For 11 crystals that contain carbon, the density and volume per atom were calculated with the unnamed code at the r2SCAN+SOC level and are given in the table. The mean atomic mass depends only on the formula and is therefore not a calculated result.

| crystal | density (g/cm³) | volume per atom (Å³) | mean atomic mass (u) |
|---|---|---|---|
| TaNb4C2N3 (P-6m2) | 9.3 | 11.1 | 61.9 |
| V3WSi2C2 (P3m1) | 7.4 | 11.6 | 52.1 |
| ZrTaCN (R3m) | 10.6 | 11.7 | 74.5 |
| ZrTa2C3 (P-3m1) | 11.6 | 11.7 | 81.5 |
| GeC (P3m1) | 5.9 | 11.9 | 42.3 |
| V2AlC (R-3m) | 4.8 | 12.1 | 35.2 |
| V3Ga2WC2 (P3m1) | 8.6 | 12.1 | 62.5 |
| TiMo2SiC4 (P3m1) | 5.3 | 12.3 | 39.5 |
| ZrHf2C3 (I4/mmm) | 10.6 | 12.7 | 80.7 |
| Ti3SnC4 (P-43m) | 4.7 | 13.8 | 38.8 |
| Ti2AlC (R-3m) | 4.0 | 13.9 | 33.7 |

A higher mean atomic mass usually goes together with a higher density in this table. This does not hold for V3Ga2WC2 and TaNb4C2N3: V3Ga2WC2 has the higher mean atomic mass of the two, 62.5 u compared with 61.9 u, while its density of 8.6 g/cm³ is lower than the 9.3 g/cm³ of TaNb4C2N3.

Although the atoms of V3Ga2WC2 are heavier on average, V3Ga2WC2 is less dense than TaNb4C2N3. This is because its volume per atom, 12.1 Å³, is larger than that of TaNb4C2N3, 11.1 Å³, by a greater factor. The 3 crystals that contain zirconium have a mean density of 10.9 g/cm³. For the others, the mean is 6.2 g/cm³.

Calculations of this kind do not show whether all of these crystals can be made. Some of them exist only on paper.